## Table of maximum zone-centre phonon frequency without LO shift, lattice parameter a and elastic constant C44 for crystals with the rock-salt structure

Calculated quantities: maximum zone-centre phonon frequency without LO shift, lattice parameter a and elastic constant C44. Set: 7 crystals with the rock-salt structure. Method: PET-MAD-S 1.6. Program: UPET 0.3.1. The column for mean atomic mass is derived from the composition alone.

| crystal | mean atomic mass (u) | max. phonon at Γ, no LO shift (cm⁻¹) | a (Å) | C44 (GPa) |
|---|---|---|---|---|
| InTe | 121 | 81 | 6.236 | 11 |
| TaC | 96 | 513 | 4.462 | 87 |
| InAs | 95 | 105 | 5.686 | 20 |
| LaP | 85 | 186 | 6.026 | 35 |
| VN | 32 | 352 | 4.105 | 71 |
| LiCl | 21 | 189 | 5.120 | 25 |
| AlN | 20 | 447 | 4.039 | 288 |

On the whole, elastic constant C44 follows maximum zone-centre phonon frequency without LO shift. Entries with a higher maximum zone-centre phonon frequency without LO shift mostly show a higher elastic constant C44. TaC and AlN deviate from this tendency. TaC has the higher maximum zone-centre phonon frequency without LO shift of the two (513 cm⁻¹ against 447 cm⁻¹), yet its elastic constant C44 is lower than that of AlN (87 GPa against 288 GPa). The highest elastic constant C44 in the table belongs to AlN (288 GPa), the lowest to InTe (11 GPa).